The table below lists the surface energy, band gap and ionisation energy of 18 films that contain bismuth. All values were calculated with PBE in SIESTA.

```
crystal            crystal structure    film  surface energy (J/m²)  band gap (eV)  ionisation energy (eV)
Y2Pt2BiSb(11-20)                 R3m   4.7 Å                   1.07            0.3                   3.253
MgTiNi2Bi2(11-20)                R3m   4.3 Å                   0.99            0.3                   3.885
CaMg2Bi2(11-20)                P-3m1   9.5 Å                   0.56            0.7                   3.900
Sc2BiBrO4(101)                P4/mmm  10.8 Å                   0.51            2.7                   5.511
NaBiTe2(11-20)                  R-3m   6.8 Å                   0.50            0.3                   4.296
Bi2SeO2(101)                  I4/mmm   7.5 Å                   0.46            1.7                   4.692
NbSi2BiO8(100)                 I-4m2  10.3 Å                   0.45            1.8                   6.551
Sc2BiN3(010)                    Immm   9.6 Å                   0.45            1.4                   3.421
SrCa2BiP(110)                 P4/mmm   6.1 Å                   0.45            0.6                   3.397
Bi2SO2(101)                   I4/mmm  11.1 Å                   0.43            1.5                   4.560
Ga2BiSb(110)                   I-42d   8.9 Å                   0.40            0.4                   4.147
Na3Li3Bi2(11-20)               P-6m2  13.0 Å                   0.36            0.2                   3.215
BiSeI(010)                      Pnma   6.3 Å                   0.33            1.4                   5.435
InBi(110)                zinc blende   9.7 Å                   0.28            0.2                   3.965
Ga2InBi3(100)                  I-4m2   4.6 Å                   0.27            0.6                   4.157
Bi2Sb2Te3Se3(010)                 Cm   4.2 Å                   0.20            1.5                   5.002
BiSb3Te4Se2(010)                  Cm   4.2 Å                   0.19            1.5                   4.960
Ge2BiSbTe5(010)                   Cm   6.2 Å                   0.12            0.8                   4.525
```

The table shows a tendency for the band gap to grow as the ionisation energy grows. The tendency does not hold for NaBiTe2(11-20) and Sc2BiN3(010). Of the two, NaBiTe2(11-20) has the higher ionisation energy, at 4.296 eV compared with 3.421 eV. Its band gap, however, is smaller: 0.3 eV compared with 1.4 eV. Sc2BiBrO4(101) and BiSeI(010) have nearly the same ionisation energy, at 5.511 eV and 5.435 eV. Their band gaps, however, differ clearly: 2.7 eV and 1.4 eV.